The following band gaps of 10 crystals that contain oxygen were calculated with Quantum ESPRESSO at the RPBE level. The crystal structures were relaxed beforehand with PBE. Mean atomic masses are taken from the formulas, not from the calculations.

```
crystal,mean atomic mass (u),band gap (eV)
SrCaRuO4 (I4mm),42,0.000
TiIrRu2O8 (P2/m),48,0.000
TiNbPb2O6 (P4/mmm),65,0.000
YGa3B4O12 (R32),27,4.600
CO2 (P6_222),15,6.192
KYTi2O6 (Amm2),32,2.364
BaSrRuSnO6 (I-4),54,0.000
ScBiTeO2 (I4mm),83,0.630
Li2TaNbO6 (R3),38,3.567
ZrHfNb2O8 (Cm),49,0.000
```

A higher mean atomic mass generally goes with a smaller band gap across these crystals. Compare ScBiTeO2 with SrCaRuO4: the mean atomic mass is 83 u against 42 u, while the band gap is 0.630 eV against 0.000 eV, so the band gap of ScBiTeO2 is larger despite its higher mean atomic mass. For the 3 crystals that contain ruthenium, the mean band gap comes to 0.000 eV, while the other crystals give 2.479 eV.